**Density and volume per atom for a set of crystals of the CdI2 type**

We calculated density and volume per atom for 7 crystals of the CdI2 type. The method was MACE-MPA-0+D3(BJ), and the program was MACE. The mean atomic mass is not a result of the calculations. It follows from the formula.

```
crystal  mean atomic mass (u)  density (g/cm³)  volume per atom (Å³)
MgI2                       93            4.530                  34.0
MgBr2                      61            3.893                  26.2
ZrSe2                      83            5.613                  24.6
MgCl2                      32            2.373                  22.2
ZrS2                       52            3.892                  22.1
SiSe2                      62            4.981                  20.7
BeCl2                      27            2.422                  18.3
```

The density ranges from 2.373 g/cm³ for MgCl2 to 5.613 g/cm³ for ZrSe2. Where the density is higher, the mean atomic mass is usually higher too. The tendency does not hold for ZrSe2 and MgI2. ZrSe2 has a higher density (5.613 g/cm³ vs. 4.530 g/cm³). Its mean atomic mass is nonetheless lower (83 u vs. 93 u). The atoms of MgI2 are heavier on average than those of ZrSe2. Yet MgI2 is the less dense of the two. The reason is the volume per atom, 34.0 Å³ for MgI2 against 24.6 Å³ for ZrSe2. In the series MgCl2 2.373 g/cm³, MgBr2 3.893 g/cm³, MgI2 4.530 g/cm³, one element moves down a group. The density rises at each step.